The values in the following table are the change in volume per atom and substitution energy of 14 cadmium-doped crystals that contain nitrogen. I obtained them from PET-OMat-S calculations carried out in UPET.

```
crystal      crystal structure                                                                 defect  change in volume (%)  substitution energy (eV)
Mg2Mn2N                   Cmmm                                             Cd-doped, cell of 30 atoms                 1.443                      −1.1
Cu3N                 ReO3 type                                             Cd-doped, cell of 32 atoms                 0.809                       0.4
InBN2                    P-4m2                                             Cd-doped, cell of 32 atoms                −0.152                       0.7
ScInN2                  P4/mmm                                             Cd-doped, cell of 32 atoms                 0.417                       1.3
Ga4PN3                    P3m1                                             Cd-doped, cell of 32 atoms                 2.020                       1.3
Sc3InN4                   Pmmm                                             Cd-doped, cell of 32 atoms                 0.434                       1.3
In3TlN4                   P3m1                                             Cd-doped, cell of 32 atoms                 0.272                       1.8
Y2ScGaN4                   R3m                                             Cd-doped, cell of 32 atoms                 2.191                       1.8
Al3Ga2In3N8               P3m1                                             Cd-doped, cell of 48 atoms                 1.534                       2.6
ScAl2GaN4                   Pm                                             Cd-doped, cell of 32 atoms                 2.641                       3.2
NbN                  NiAs type                                             Cd-doped, cell of 36 atoms                 0.931                       3.8
ScAlN2                      Cm  Cd-doped, +1.5% biaxial strain in the (10-10) plane, cell of 36 atoms                 1.648                       4.0
YGa3N4                   P-43m                                             Cd-doped, cell of 32 atoms                −0.852                       4.3
Sc2InN3                  P-3m1                                             Cd-doped, cell of 36 atoms                 1.011                       5.7
```

Knowing the change in volume per atom of a crystal in this table tells little about its substitution energy. I compared the 3 crystals that contain aluminium with the remainder. Their mean change in volume per atom is 1.941 %, that of the others 0.775 %. No crystal here exceeds the change in volume per atom of Cd-doped ScAl2GaN4, which is 2.641 %, and none falls below that of Cd-doped YGa3N4, which is −0.852 %.